The table lists the density, volume per atom and band gap of 11 crystals of space group R-3, calculated with LDA in SIESTA 5.4.2. No calculation is needed for the mean atomic mass, since the formula determines it. With LDA, calculated band gaps tend to come out smaller than measured values.

```
crystal    density (g/cm³)  volume per atom (Å³)  band gap (eV)  mean atomic mass (u)
MoSn2Te6              7.04                 28.82          0.000                 122.1
Ni5AuSn6              9.62                 17.30          0.000                 100.2
KTaO3                 6.19                 14.39          4.563                  53.6
MgZrO3                4.81                 11.30          4.516                  32.7
MgHfO3                7.50                 11.11          5.036                  50.2
MnGeO3                5.71                 10.21          0.471                  35.1
MgTiO3                4.00                  9.98          3.636                  24.0
Cu2IrReN6             9.89                  9.90          0.000                  59.0
Li2WGeO6              6.48                  9.39          2.671                  36.6
Li8WO6                4.49                  8.27          0.000                  22.4
Li8PtO6               4.71                  8.14          2.221                  23.1
```

Knowing the band gap of a crystal in this table tells little about its density. In the series MgTiO3 3.636 eV, MgZrO3 4.516 eV, MgHfO3 5.036 eV, one element moves down its group and the band gap rises at each step. Averaged over the 3 crystals that contain magnesium, the band gap is 4.396 eV. For the rest it is 1.241 eV.